### Band gap, mean nearest-neighbour distance and Young's modulus results for crystals of space group Pnnm

This record gives calculated band gap, mean nearest-neighbour distance and Young's modulus for 9 crystals of space group Pnnm. The calculations were run in the unnamed code with PBEsol.

```
crystal  band gap (eV)  mean nearest-neighbour distance (Å)  Young's modulus (GPa)
VMoN2              0.0                                 2.09                 576.93
HfMoN2             0.0                                 2.22                 474.19
W2C                0.0                                 2.10                 467.16
Rh2B               0.0                                 2.09                 185.93
Pt2B               0.0                                 2.15                 171.56
CaF2               6.8                                 2.24                  63.97
CaCl2              5.4                                 2.72                  31.21
CaBr2              4.5                                 2.87                  26.76
CaI2               3.3                                 3.09                  22.25
```

The Young's modulus ranged from 22.25 GPa for CaI2 to 576.93 GPa for VMoN2. Crystals with a higher Young's modulus generally had a smaller mean nearest-neighbour distance. HfMoN2 and Rh2B went against this trend. HfMoN2 had the higher Young's modulus of the two (474.19 GPa against 185.93 GPa), yet its mean nearest-neighbour distance was larger: 2.22 Å against 2.09 Å. Of the entries, 4 contain calcium. Their mean Young's modulus was 36.05 GPa, against 375.15 GPa for the others.